Mean nearest-neighbour distance and ionisation energy for a set of films that contain bismuth

This table contains 9 films that contain bismuth together with their mean nearest-neighbour distance and ionisation energy, each calculated with PBE as implemented in VASP.

| crystal | crystal structure | film | mean nearest-neighbour distance (Å) | ionisation energy (eV) |
|---|---|---|---|---|
| CsRb2Bi(0001) | – | 12 Å, Cs at the surface | 3.8741 | 1.9 |
| LuScBiSb(11-20) | R3m | 6.4 Å | 2.9428 | 4.1 |
| Ba3BiN(10-10) | P6_3/mmc | 13.5 Å | 2.9051 | 3.1 |
| GaBi(110) | zinc blende | 9.1 Å | 2.7791 | 4.0 |
| Bi2Sb2Te3Se3(010) | Cm | 6.3 Å | 2.7322 | 4.8 |
| BiSb3Te4Se2(010) | Cm | 4.2 Å | 2.7236 | 5.0 |
| AlGaBiSb(11-20) | R3m | 4.5 Å | 2.6812 | 4.7 |
| AlGaBiAs(11-20) | R3m | 10.8 Å | 2.5548 | 4.5 |
| ZnBi2O6(001) | P4_2/mnm | 19.9 Å | 2.0971 | 6.7 |

For most pairs of crystals in the table, the one with the higher ionisation energy has the smaller mean nearest-neighbour distance. Although the ionisation energy of Bi2Sb2Te3Se3(010) (4.8 eV) is higher than that of AlGaBiAs(11-20) (4.5 eV), the mean nearest-neighbour distance of Bi2Sb2Te3Se3(010) (2.7322 Å) is larger than that of AlGaBiAs(11-20) (2.5548 Å). Among the listed crystals, the ionisation energy is highest for ZnBi2O6(001) (6.7 eV) and lowest for CsRb2Bi(0001) (1.9 eV).